**Results for crystals of three elements: effective hole mass and band gap**

For 9 crystals of three elements, we calculated the effective hole mass and band gap with LDA, using FLEUR. The results are collected in the table below. We used structures that had previously been relaxed with PBEsol. We include the mean atomic mass for reference. It is obtained from the formula, not computed.

```
crystal                hole mass (mₑ)  mean atomic mass (u)  band gap (eV)
LaYBr6 (P-6)                     0.80                    88            3.0
Y2Se2O (Pnma)                    0.64                    70            1.6
YTaO4 (P-4m2)                    1.33                    56            2.3
LuYO3 (P2_1/m)                   0.90                    62            4.1
Ca2ZnN2 (I4/mmm)                 0.77                    35            0.7
BaLiAs (P6_3/mmc)                0.19                    73            0.8
YGaO3 (R3c)                      2.37                    41            3.8
HfNiSi (half-Heusler)            0.74                    88            0.7
LuTaO4 (P-4m2)                   1.42                    70            2.0
```

Of all the entries, YGaO3 reaches the largest effective hole mass (2.37 mₑ), while BaLiAs has the smallest effective hole mass (0.19 mₑ). Crystals with a larger band gap tend to have a larger effective hole mass as well, though not necessarily without exceptions.

LaYBr6 and LuTaO4 run against this pattern. LaYBr6 has the larger band gap (3.0 eV vs. 2.0 eV), and still its effective hole mass, 0.80 mₑ, is smaller than the 1.42 mₑ found for LuTaO4. The 5 crystals that contain oxygen have a mean effective hole mass of 1.33 mₑ, compared with 0.62 mₑ for the rest.